Calculations with PET-MAD-S 1.6 in UPET 0.3.1 provide the change in volume per atom and distance to the site's neighbours of the 14 point defects in crystals that contain sulfur gathered in the table below.

```
crystal      crystal structure                                             defect  change in volume (%)  mean distance to neighbours (Å)
Sn2Pb3S5                  C2/m                          I-doped, cell of 30 atoms                  3.69                            3.268
CdZnS2                    P3m1                         Hg-doped, cell of 32 atoms                  0.16                            2.526
Hg4Se3S                   P3m1                         Sb-doped, cell of 32 atoms                  2.00                            2.699
Zn3HgTe2S2                P3m1                                             25% Cl                  3.61                            2.559
Ni3Sn2S2                  R-3m                                              25% P                 -1.08                            2.168
ZrHfGe2S8                 P422                                            12.5% N                 -5.49                            1.844
CdPbS2                    R-3m                         In-doped, cell of 28 atoms                 -1.40                            2.730
MgCu5S6                     Cm                                           6.67% Al                  0.89                            2.270
ZnHgSeS                     Cm  12.5% Au, −3% biaxial strain in the (10-10) plane                  0.71                            2.534
CdS                zinc blende                         Sb-doped, cell of 32 atoms                  2.28                            2.709
Hf2S                  P6_3/mmc                         Zr-doped, cell of 24 atoms                  0.39                            2.646
Ge3PbTe2SeS                 Pm                         As-doped, cell of 32 atoms                 -0.76                            2.889
InS                       Pnnm                                           12.5% Te                 -5.39                            2.874
SnPb4SeS4                  R3m                                             25% Sb                 -2.19                            2.887
```

In this table the change in volume per atom does not follow the distance to the site's neighbours in any evident manner.